# Crystals of three elements: degree of spin polarisation near the Fermi level, Fermi velocity and net spin moment per atom

The calculations used r2SCAN as implemented in VASP 6.6.1. They were carried out for 17 crystals of three elements. The table gives the resulting degree of spin polarisation near the Fermi level, Fermi velocity and net spin moment per atom. Each crystal structure was first relaxed with PBEsol. The present values were calculated afterwards.

| crystal | degree of spin polarisation (%) | mean Fermi velocity (×10⁵ m/s) | net moment per atom (μB) |
|---|---|---|---|
| VCo2Ge (Heusler) | 100 | 2.185 | 0.750 |
| Dy2NiIr (Heusler) | 87 | 1.014 | 2.441 |
| CoNiPd2 (P3m1) | 72 | 3.048 | 0.839 |
| CoNi2Pt (P2/m) | 64 | 3.256 | 0.949 |
| CoNiPt2 (I-4m2) | 64 | 3.063 | 0.888 |
| CoNiPt (Imm2) | 62 | 3.802 | 1.013 |
| Co2WSi (Heusler) | 62 | 3.672 | 0.977 |
| Co2NiRh (P4/mmm) | 58 | 3.655 | 1.371 |
| FeNiPd (Imm2) | 56 | 4.465 | 1.346 |
| Fe2PdPt (Cmmm) | 53 | 4.802 | 1.734 |
| AlCoRh (Pmmm) | 50 | 4.952 | 0.815 |
| VMoN2 (P3m1) | 47 | 2.645 | 0.104 |
| CoCuAg2 (Pmm2) | 29 | 6.127 | 0.472 |
| AlCoCu2 (P4mm) | 25 | 4.513 | 0.203 |
| MnAl2Cu (P4/mmm) | 9 | 5.334 | 0.664 |
| AlFe2Ir (P4/mmm) | 9 | 3.064 | 1.197 |
| Mn2NiPt (Pmmm) | 3 | 7.308 | 2.267 |

Sorting the crystals by degree of spin polarisation near the Fermi level does not put them in any clear order of net spin moment per atom. The largest net spin moment per atom in the table belongs to Dy2NiIr, with 2.441 μB. The smallest belongs to VMoN2, with 0.104 μB.